**Point defects in crystals that contain tungsten and their density of states near the Fermi level and change in volume per atom**

The following table collects calculated values of the density of states near the Fermi level and change in volume per atom for 16 point defects in crystals that contain tungsten. Each value was obtained with PBEsol, as implemented in Quantum ESPRESSO 7.5.

| crystal | crystal structure | defect | DOS within 0.4 eV of the Fermi level (states/eV per atom) | change in volume (%) |
|---|---|---|---|---|
| WSiGe | I4mm | 20% Sb | 0.221 | 3.57 |
| W4Mo3N7 | P-6m2 | 11.1% Nb | 0.514 | 0.32 |
| W3Mo | I4/mmm | 12.5% Nb, +1% biaxial strain in the (001) plane | 0.489 | 0.36 |
| HfWN2 | P-6 | 11.1% Mo | 0.156 | −0.08 |
| W2Si3C5 | P3m1 | 20% N | 0.411 | −2.09 |
| W | bcc | Nb-doped, cell of 32 atoms | 0.451 | 0.33 |
| Ir3WO8 | R-3 | 12.5% N | 0.251 | −0.02 |
| Ti3Ir2W3 | Pmm2 | 8.33% Ta | 0.710 | 0.43 |
| W2B | I4/mcm | 25% C | 0.556 | −0.94 |
| TaW2MoN4 | P-3m1 | V-doped, cell of 32 atoms | 0.434 | −1.19 |
| PdIr2W | P-6m2 | 25% Au, +0.75% biaxial strain in the (0001) plane | 0.625 | 0.73 |
| WN | WC type | 12.5% Mo | 0.502 | −0.21 |
| TaWMo | I4mm | 20% Nb | 0.483 | 0.58 |
| TiWN | P3m1 | Mn-doped, cell of 27 atoms | 0.467 | −0.98 |
| WMoN2 | P6_3/mmc | Sb-doped, cell of 32 atoms | 0.409 | 2.33 |
| VWC2 | Pmm2 | 12.5% Cr | 0.564 | −0.61 |

Knowing the density of states near the Fermi level of a crystal in this table says little about its change in volume per atom. The change in volume per atom ranges from −2.09 % for W2Si3C5 with 20% N to 3.57 % for WSiGe with 20% Sb.